### Calculated electronic permittivity and band gap of crystals that contain silicon

Calculated with r2SCAN+D3(BJ) in the unnamed code, the electronic permittivity and band gap of 8 crystals that contain silicon are collected in the table below. Before these calculations, all structures were relaxed using PBEsol.

\begin{tabular}{lrr}
\hline
crystal & electronic relative permittivity & band gap (eV) \\
\hline
Si3N4 (I-43d) & 4.386 & 4.72 \\
Si5GeN8 (I-4) & 4.530 & 4.23 \\
Si3N4 (Fd-3m) & 4.917 & 4.01 \\
HfSi3Ge2N8 (Pm) & 4.782 & 3.15 \\
Ge2SiN4 (I-42d) & 4.992 & 3.11 \\
SiGe5N8 (I-4) & 5.155 & 2.74 \\
ZrHfSi3GeN8 (Pm) & 5.319 & 2.62 \\
Zr2HfSi3N8 (Pm) & 5.728 & 2.39 \\
\hline
\end{tabular}

- Electronic permittivity and band gap tend to move in opposite directions here, with some exceptions.
- Against the tendency, Si3N4 (Fd-3m) shows a higher electronic permittivity than HfSi3Ge2N8 (4.917 vs. 4.782), while its band gap is larger (4.01 eV vs. 3.15 eV).
- Of all entries, Si3N4 (I-43d) has the largest band gap at 4.72 eV, while Zr2HfSi3N8 has the smallest at 2.39 eV.

Calculations of this kind do not show whether all of these crystals can be made, and some exist only on paper.